Densities of crystals of three elements

The table below lists the densities of 10 crystals of three elements, which I calculated with PET-OMAD-S in UPET. The mean atomic mass in the table is not a calculated result. It follows directly from the chemical formula.

\begin{tabular}{lrr}
\hline
crystal & density (g/cm³) & mean atomic mass (u) \\
\hline
Ta4WC5 (I4/m) & 14.871 & 97 \\
Y2CuIr (P4/mmm) & 9.182 & 108 \\
TaNb5P6 (Imm2) & 7.396 & 69 \\
MoAsP (Cmc2\_1) & 7.228 & 67 \\
Ga3Bi2P (Imm2) & 6.710 & 110 \\
Ga2InAs3 (Cm) & 5.403 & 80 \\
AlIn2P3 (P-3m1) & 5.143 & 58 \\
Mg2GeO4 (spinel) & 4.350 & 26 \\
ScVSi2 (Pmn2\_1) & 4.211 & 38 \\
Li2BrCl (P4/mmm) & 2.965 & 32 \\
\hline
\end{tabular}

The density ranges from 2.965 g/cm³ for Li2BrCl to 14.871 g/cm³ for Ta4WC5. Crystals with a higher mean atomic mass tend to have a higher density as well, though not in every case. Not every crystal fits. Compared with Ta4WC5, Ga3Bi2P has a higher mean atomic mass (110 u versus 97 u) but a lower density (6.710 g/cm³ versus 14.871 g/cm³). I attribute the lower density of Ga3Bi2P to volume per atom alone. At 27.14 Å³ against 10.81 Å³ for Ta4WC5, the extra room more than offsets the heavier atoms. Ga2InAs3 and MoAsP are a second exception: Ga2InAs3 has the higher mean atomic mass (80 u against 67 u), yet its density of 5.403 g/cm³ is lower than the 7.228 g/cm³ of MoAsP. The atoms of Ga2InAs3 are heavier than those of MoAsP, yet Ga2InAs3 is less dense. Each atom takes up more room (24.54 Å³ against 15.46 Å³), and that explains it.